# Table of formation energy, density and volume per atom: crystals of space group R-3m that contain copper

The table gives formation energy, density and volume per atom for 10 crystals of space group R-3m that contain copper, calculated with MACE-MPA-0 in MACE. Mean atomic mass is not a calculated result. It follows from the formula.

\begin{tabular}{lrrrr}
\hline
crystal & formation energy (eV/atom) & density (g/cm³) & mean atomic mass (u) & volume per atom (Å³) \\
\hline
CuSbTe2 & -0.034 & 7.0 & 110 & 26.01 \\
InCu & 0.173 & 8.0 & 89 & 18.59 \\
LaCuO2 & -2.480 & 5.3 & 59 & 18.42 \\
CuAg7O4 & -0.220 & 6.8 & 74 & 17.95 \\
TiCu & 0.088 & 6.4 & 56 & 14.50 \\
Al3Cu2 & -0.093 & 4.8 & 42 & 14.27 \\
Cu5Ge2 & 0.064 & 7.8 & 66 & 14.04 \\
Sc4Cu3AgO8 & -2.467 & 4.7 & 38 & 13.41 \\
ScGaCu2O4 & -1.967 & 5.1 & 38 & 12.42 \\
FeCu4 & 0.070 & 8.6 & 62 & 12.04 \\
\hline
\end{tabular}

The density and the formation energy broadly rise together in this table. CuSbTe2 goes against this. Its density is higher than that of TiCu (7.0 g/cm³ against 6.4 g/cm³), yet its formation energy is lower (-0.034 eV/atom against 0.088 eV/atom). The lowest formation energy is that of LaCuO2, -2.480 eV/atom. The highest is that of InCu, 0.173 eV/atom. Mean formation energy: -1.784 eV/atom for the 4 crystals that contain oxygen, 0.045 eV/atom for the rest.